The Fermi velocity, lattice parameter c and density of states near the Fermi level of crystals of the CdI2 type

In this section we look at 8 crystals of the CdI2 type, whose Fermi velocity, lattice parameter c and density of states near the Fermi level were calculated with PBEsol in Quantum ESPRESSO 7.5 and are given in the table below.

```
crystal  mean Fermi velocity (×10⁵ m/s)  c (Å)  DOS within 0.2 eV of the Fermi level (states/eV per atom)
Al2Tl                            12.090  7.564                                                        0.4
Al2Ga                            13.697  7.048                                                        0.4
Ni2Pt                             2.865  6.170                                                        1.6
Cu2Pt                             8.418  6.268                                                        0.3
Nb2N                              6.303  4.800                                                        0.4
Cu2Ir                             4.475  6.256                                                        0.7
Ag2O                              3.819  4.980                                                        0.6
Al2In                            13.033  7.469                                                        0.4
```

Of the crystals in the table, Al2Tl has the largest lattice parameter c, 7.564 Å, and Nb2N the smallest, 4.800 Å. On the whole, crystals with a larger lattice parameter c also tend to have a higher Fermi velocity, although the trend is not without exceptions. Al2Tl is one case that doesn't fit. Its lattice parameter c of 7.564 Å is larger than the 7.048 Å of Al2Ga. Its Fermi velocity of 12.090 ×10⁵ m/s is lower than the 13.697 ×10⁵ m/s of Al2Ga. Compare Ni2Pt with Cu2Pt: their lattice parameter c is almost the same, 6.170 Å against 6.268 Å, while their Fermi velocity stands well apart, 2.865 ×10⁵ m/s against 8.418 ×10⁵ m/s. Averaging over the 3 crystals that contain aluminium, we obtain a lattice parameter c of 7.360 Å, whereas the rest of the table gives 5.695 Å. Along Al2Ga 7.048 Å, Al2In 7.469 Å, Al2Tl 7.564 Å, where only one element changes and it descends its group, the lattice parameter c increases at every step.